This table contains calculated values of gap between filled and empty levels and defect formation energy for 16 point defects in crystals that contain sulfur. The calculations used PBEsol and were carried out in Quantum ESPRESSO.

| crystal | crystal structure | defect | gap between filled and empty levels (eV) | defect formation energy (eV) |
|---|---|---|---|---|
| Sr2SnS4 | Ama2 | S vacancy (3-fold site), cell of 27 atoms | 2.042 | 1.494 |
| ZrS2 | – | S vacancy, sheet, cell of 35 atoms | 0.000 | 2.852 |
| Cu2ZnSnS4 | I-42m | Cu-on-Sn antisite, cell of 32 atoms | 0.000 | 1.225 |
| Ca6SeSO4 | P-3m1 | O vacancy (site 2 of 2), cell of 35 atoms | 0.509 | 6.434 |
| Hg2SeS | P-4m2 | Se-on-S antisite, cell of 32 atoms | 0.000 | -0.030 |
| Mg2Zn3S5 | R3m | Mg-on-Zn antisite (site 3 of 3), cell of 30 atoms | 2.427 | -1.181 |
| Pb3SeS2 | P-3m1 | S vacancy, cell of 23 atoms | 0.000 | 2.073 |
| Cd2SeS | P3m1 | Se-on-S antisite (site 1 of 2), cell of 32 atoms | 0.606 | 0.145 |
| SnSeS | – | Sn vacancy (next to 2 S and 4 Se), sheet, cell of 26 atoms | 0.823 | 3.666 |
| Zn5CdS6 | P3m1 | S vacancy (site 6 of 6), cell of 35 atoms | 1.578 | 3.817 |
| Zn5Cd5Te8S2 | Cm | Cd vacancy (site 4 of 5), cell of 39 atoms | 0.000 | 1.992 |
| ZrSiS | Cmme | Zr vacancy, +1.6% biaxial strain in the (110) plane, cell of 23 atoms | 0.000 | 4.780 |
| Pb2TeS | R-3m | Te-on-Pb antisite, cell of 28 atoms | 0.029 | 1.897 |
| Zn3TeSeS | P3m1 | Te-on-Se antisite, cell of 24 atoms | 0.432 | 0.686 |
| LiZnPS4 | I-4 | Li interstitial, cell of 36 atoms | 0.000 | -0.324 |
| Cd2HgS3 | I-4m2 | Hg interstitial, +1% biaxial strain in the (001) plane, cell of 31 atoms | 0.509 | 2.046 |

Defect formation energy ranges from -1.181 eV for the Mg-on-Zn antisite in Mg2Zn3S5 to 6.434 eV for the O vacancy in Ca6SeSO4. The values of defect formation energy and gap between filled and empty levels in the table are not related in a clear way.

All defects are treated as neutral, with energies given for exchange of atoms with the pure elements.